## Crystals of space group Cm and their band gap and effective electron mass

The table below covers 21 crystals of space group Cm. The band gap and effective electron mass in it were calculated with mBJ, using VASP 6.6.1. Before these calculations, the crystal structures had already been relaxed with PBEsol.

```
crystal,band gap (eV),electron mass (mₑ)
AlGa3In2Sb6,0.626,0.059
MgZn3Hg2Te6,1.308,0.148
Zn3HgTe4,1.535,0.158
MgZn3Hg2Se6,1.483,0.178
ScIn5N6,1.518,0.198
Zn3HgS4,2.466,0.262
MgZn3Hg2S6,2.147,0.286
Al3InN4,3.201,0.299
GePbN2O,1.684,0.369
Mg3In2GeO8,3.786,0.408
MgGeO3,1.569,0.411
ScGa3O6,4.950,0.419
Sc2Zn2AlInO8,3.607,0.422
ScAlGaInO6,4.885,0.451
Lu2HfSiO7,6.772,0.529
ScInO3,4.554,0.544
Y2SiGeO7,6.809,0.669
Sc4AlGaN6,1.933,0.670
BaZr2PbO6,4.356,0.813
MnZnS2,1.966,1.392
Sc2SiGeO7,5.879,3.008
```

Now compare effective electron mass with band gap: crystals with a larger effective electron mass mostly have a larger band gap too. Not every crystal fits, though. MnZnS2 has an effective electron mass of 1.392 mₑ against 0.419 mₑ for ScGa3O6, but its band gap, at 1.966 eV, is smaller than the 4.950 eV of ScGa3O6. For the effective electron mass, the 3 crystals that contain silicon give a mean of 1.402 mₑ, and all the others a mean of 0.416 mₑ.